Table of effective hole mass, band gap and density for crystals that contain indium

Below are 15 crystals that contain indium, each with its effective hole mass, band gap and density as calculated with LDA in CP2K.

| crystal | structure | hole mass (mₑ) | band gap (eV) | density (g/cm³) |
|---|---|---|---|---|
| InBN2 | Pmn2_1 | 0.74 | 1.19 | 6.60 |
| In6AsP5 | C222 | 0.07 | 0.35 | 5.02 |
| In4SiSnO10 | Amm2 | 2.82 | 1.25 | 6.13 |
| AlInB2N4 | P3m1 | 0.92 | 0.93 | 5.04 |
| Al3Ga2InSb4P2 | C2 | 0.12 | 0.31 | 4.72 |
| In3Br2Cl | P-6m2 | 0.20 | 0.67 | 4.84 |
| AlGa4InAs6 | Cm | 0.08 | 0.47 | 5.22 |
| Y2Sc5InN8 | C222 | 0.36 | 0.32 | 5.50 |
| YSc2InN4 | C2/m | 0.56 | 0.82 | 6.04 |
| Y3AlInN5 | R3m | 0.63 | 0.89 | 6.38 |
| ScIn2BN4 | P3m1 | 0.71 | 0.82 | 5.60 |
| AlIn2N3 | I-4m2 | 0.22 | 0.61 | 6.17 |
| Y2ScInN4 | Pmmm | 0.41 | 0.53 | 6.35 |
| Al5InP6 | C222 | 0.36 | 1.50 | 2.91 |
| AlGaIn3P5 | Cm | 0.38 | 1.00 | 4.35 |

The effective hole mass ranges from 0.07 mₑ for In6AsP5 up to 2.82 mₑ for In4SiSnO10. Crystals with a larger effective hole mass mostly have a larger band gap too. Al5InP6 and ScIn2BN4 are one counterexample. The effective hole mass of ScIn2BN4 (0.71 mₑ) is larger than that of Al5InP6 (0.36 mₑ), but the band gap of ScIn2BN4 (0.82 eV) is smaller than that of Al5InP6 (1.50 eV).